For 14 sheets that contain selenium, the electron affinity and mean nearest-neighbour distance given here were calculated with rVV10, using the unnamed plane-wave code.

| crystal | form | electron affinity (eV) | mean nearest-neighbour distance (Å) |
|---|---|---|---|
| WTeSe | 2 layers | 3.5 | 2.6453 |
| Sb4Se3S3 | single layer | 4.5 | 2.6285 |
| BiSe2 | 2 layers | 4.2 | 2.6356 |
| NbSnSeS3 | single layer | 5.6 | 2.5018 |
| HfSe2 | 4 layers | 5.2 | 2.7062 |
| Ge2SeS | 2 layers | 3.7 | 2.5088 |
| InSe | 2 layers | 5.0 | 2.6977 |
| Mo5Te2Se8 | single layer | 4.0 | 2.5897 |
| HfTiSe2S2 | 2 layers | 5.6 | 2.5228 |
| Zr2Hf3SeS9 | single layer | 5.3 | 2.5789 |
| Sn3Se3S | 2 layers | 4.8 | 2.7083 |
| Sn3TeSe8 | single layer | 5.4 | 2.7828 |
| GeSe | 2 layers | 3.7 | 2.5933 |
| HfIn2Se3 | 2 layers | 3.8 | 2.8009 |

The mean nearest-neighbour distance does not follow the electron affinity in any clear way here.